## Density of states near the Fermi level and work function for films that contain silicon

Calculated values of density of states near the Fermi level and work function for 9 films that contain silicon follow. Method: PBE. Program: VASP 6.6.1. Structures had been relaxed with PBEsol before these calculations.

| crystal | crystal structure | film | DOS within 0.2 eV of the Fermi level (states/eV per atom) | work function (eV) |
|---|---|---|---|---|
| CoNiSi4(100) | C2/m | 18.5 Å | 0.2 | 4.903 |
| TaSiGe(001) | C2 | 20.0 Å | 0.5 | 4.373 |
| TiRu2SiGe2(001) | – | 12 Å, Si at the surface | 0.5 | 4.950 |
| Hf2Si3Ge(100) | C2 | 6.6 Å | 0.5 | 4.054 |
| TaWSi2Ge2(010) | Amm2 | 9.3 Å | 0.6 | 4.248 |
| HfCo2Si(110) | P4/mmm | 5.9 Å | 0.8 | 4.047 |
| Ti5Al3Si2(110) | – | 10 Å, Si at the surface | 0.8 | 3.672 |
| Zr2Si(101) | I4/mcm | 6.2 Å | 1.0 | 3.260 |
| CaSi(001) | Cmcm | 5.8 Å | 1.1 | 3.494 |

The highest density of states near the Fermi level belongs to CaSi(001) (1.1 states/eV per atom), the lowest density of states near the Fermi level to CoNiSi4(100) (0.2 states/eV per atom). A higher density of states near the Fermi level tends to go with a smaller work function. TiRu2SiGe2(001) is an exception: its density of states near the Fermi level is higher than that of CoNiSi4(100) (0.5 states/eV per atom against 0.2 states/eV per atom), yet its work function is larger (4.950 eV against 4.903 eV). The density of states near the Fermi level averages 0.5 states/eV per atom among the 4 crystals that contain germanium and 0.8 states/eV per atom among the others.